Below are calculated values for 15 crystals that contain molybdenum. The table gives the mean nearest-neighbour distance, Young's modulus, elastic constant C12 and elastic constant C33, computed with MACE-MPA-0 in MACE 0.3.16.

```
crystal             mean nearest-neighbour distance (Å)  Young's modulus (GPa)  C12 (GPa)  C33 (GPa)
MoSi2 (P6_222)                                     2.54                 426.80      109.2        500
Ti2Mo2CN3 (P3m1)                                   2.15                 339.99      211.6        671
HfMoCN (R3m)                                       2.21                 296.06      193.0        339
ZrHfMoN3 (I4mm)                                    2.21                 288.45      249.5        440
Cr5Mo3 (P4/mmm)                                    2.57                 278.26      175.7        474
CoMoP2 (P-3m1)                                     2.29                 264.66      192.2        432
MnMoAsP (P3m1)                                     2.37                 248.70       93.1        290
Na2TiMoO6 (P4/mmm)                                 2.06                 236.36       79.5        305
NbMoSiC (P3m1)                                     2.31                 180.62      162.8        261
ZrMoCS (P-6m2)                                     2.30                 174.90      123.6        220
Al7Rh3WMo (P312)                                   2.63                 173.04      129.5        271
CoCu2Mo (P4mm)                                     2.56                 133.95      102.2        166
MoSn2 (P6_422)                                     2.88                 127.79       43.7        235
TaMo5N6 (P3m1)                                     1.99                  94.65      187.8        379
MoPb2 (P6_422)                                     2.99                  81.11       36.8        167
```

The elastic constant C12 ranges from 36.8 GPa for MoPb2 to 249.5 GPa for ZrHfMoN3. In general, a higher elastic constant C12 goes with a higher elastic constant C33.

HfMoCN and MoSi2 break the tendency. With 193.0 GPa, HfMoCN has a higher elastic constant C12 than MoSi2, which has 109.2 GPa. Yet the elastic constant C33 of HfMoCN, 339 GPa, is lower than that of MoSi2, 500 GPa. The mean elastic constant C12 is 210.5 GPa for the 4 crystals that contain nitrogen, and 113.5 GPa for the others.